The table lists the density, volume per atom, net spin moment per atom and degree of spin polarisation near the Fermi level of 6 crystals of two elements, calculated with PBEsol in the unnamed code.

```
crystal           density (g/cm³)  volume per atom (Å³)  net moment per atom (μB)  degree of spin polarisation (%)
Fe2O3 (R-3c)                  6.3                   8.4                       0.4                               99
CoNi8 (I4/mmm)                9.4                  10.4                       0.7                               76
ErNb (WC type)               10.1                  21.3                       1.3                               66
Fe2Si (P6_3/mmc)              7.2                  10.8                       1.0                               38
Al3Fe2 (I4/mmm)               5.3                  12.1                       0.0                               21
Ni2Rh7 (P-31m)               12.0                  12.9                       0.0                                0
```

The volume per atom is largest for ErNb (21.3 Å³) and smallest for Fe2O3 (8.4 Å³). Where the volume per atom is larger, the degree of spin polarisation near the Fermi level is usually lower. Compared with Al3Fe2, ErNb has a larger volume per atom (21.3 Å³ against 12.1 Å³) but a higher degree of spin polarisation near the Fermi level (66 % against 21 %), contrary to the trend. For the 3 crystals that contain iron, the mean volume per atom is 10.4 Å³. The remaining crystals average 14.9 Å³.